Calculated maximum zone-centre phonon frequency without LO shift, volume per atom, minimum optical phonon frequency and density of crystals of space group I-4m2 that contain lead

Using the unnamed code at the PBE level, I obtained the maximum zone-centre phonon frequency without LO shift, volume per atom, minimum optical phonon frequency and density for 7 crystals of space group I-4m2 that contain lead, as tabulated below.

| crystal | max. phonon at Γ, no LO shift (cm⁻¹) | volume per atom (Å³) | min. optical phonon at Γ (cm⁻¹) | density (g/cm³) |
|---|---|---|---|---|
| SnPb | 98 | 31.0 | 25.54 | 8.73 |
| PbBi2Te4 | 101 | 37.2 | -66.83 | 7.24 |
| GePb2 | 166 | 36.9 | 13.33 | 7.32 |
| ZnPb2Se2S | 224 | 32.8 | -36.50 | 5.65 |
| Cd2PbSe2S | 228 | 31.7 | 25.12 | 5.43 |
| Si4Ge5Pb | 378 | 23.9 | 32.61 | 4.75 |
| GePb3C2 | 447 | 23.7 | 35.52 | 8.37 |

In general, the minimum optical phonon frequency is lower where the volume per atom is larger, although the trend is not strict. An exception is found for GePb2 and ZnPb2Se2S: the volume per atom of GePb2 is larger (36.9 Å³ against 32.8 Å³), yet its minimum optical phonon frequency is higher (13.33 cm⁻¹ against -36.50 cm⁻¹). Among the crystals, 3 contain germanium. Their mean minimum optical phonon frequency is 27.15 cm⁻¹, compared with -13.17 cm⁻¹ for the others.

In the phonon frequencies I list in this table, a negative value stands for an imaginary frequency, which indicates that the structure is not stable in this form.